This table holds the calculated volume per atom, density and Young's modulus of 10 crystals that contain arsenic. The calculations were done in tblite at the GFN1-xTB level.

```
crystal       structure  volume per atom (Å³)  density (g/cm³)  Young's modulus (GPa)
In8As5P3             Pm                  27.5            5.240                   47.9
In5As3P2             Cm                  27.4            5.216                   50.0
AlGaIn4As2P4       C222                  25.0            4.601                   61.1
GaInAsP          Pmn2_1                  24.4            4.945                   72.8
Al2Ga2SbAs3          C2                  23.9            4.696                   65.8
Al3GaSbAs3          R3m                  23.2            4.453                   63.8
Al4Ga3As7           R3m                  22.6            4.409                   74.9
Al5GaAs5P          Pmm2                  21.9            3.854                   78.5
Al8As7P            P3m1                  21.6            3.706                   76.2
Al3AsP2           P-3m1                  17.0            3.548                  103.4
```

In most cases, the crystal with the larger volume per atom has the lower Young's modulus. An exception: GaInAsP has a volume per atom of 24.4 Å³ and Al3GaSbAs3 one of 23.2 Å³, so the volume per atom of GaInAsP is larger. Even so, the Young's modulus of GaInAsP (72.8 GPa) is higher than that of Al3GaSbAs3 (63.8 GPa). The highest Young's modulus in the table belongs to Al3AsP2, with 103.4 GPa, and the lowest to In8As5P3, with 47.9 GPa. The mean Young's modulus is 58.0 GPa for the 4 crystals that contain indium and 77.1 GPa for all others.